# Results for crystals of space group P4_2/mnm that contain oxygen: formation energy and band gap

Using Quantum ESPRESSO 7.5 at the PBEsol level, I obtained the formation energy and band gap of 8 crystals of space group P4_2/mnm that contain oxygen, as listed below. Unlike the other columns, the mean atomic mass comes from the formula and not from any calculation.

| crystal | formation energy (eV/atom) | band gap (eV) | mean atomic mass (u) |
|---|---|---|---|
| V2MoO6 | -2.2984 | 0.00 | 33 |
| CaTa2O6 | -3.0329 | 2.70 | 55 |
| Ta2CdO6 | -2.5309 | 2.77 | 63 |
| MoO2 | -1.9832 | 0.00 | 43 |
| HfO2 | -3.5926 | 3.92 | 70 |
| RuO2 | -1.1264 | 0.00 | 44 |
| TiO2 | -3.1357 | 1.86 | 27 |
| HfNb2O6 | -2.8843 | 0.00 | 51 |

The band gap and the formation energy tend to move in opposite directions: where the band gap is larger, the formation energy is mostly lower. The tendency does not hold for Ta2CdO6 and TiO2: although the band gap of Ta2CdO6 (2.77 eV) is larger than that of TiO2 (1.86 eV), the formation energy of Ta2CdO6 (-2.5309 eV/atom) is higher than that of TiO2 (-3.1357 eV/atom).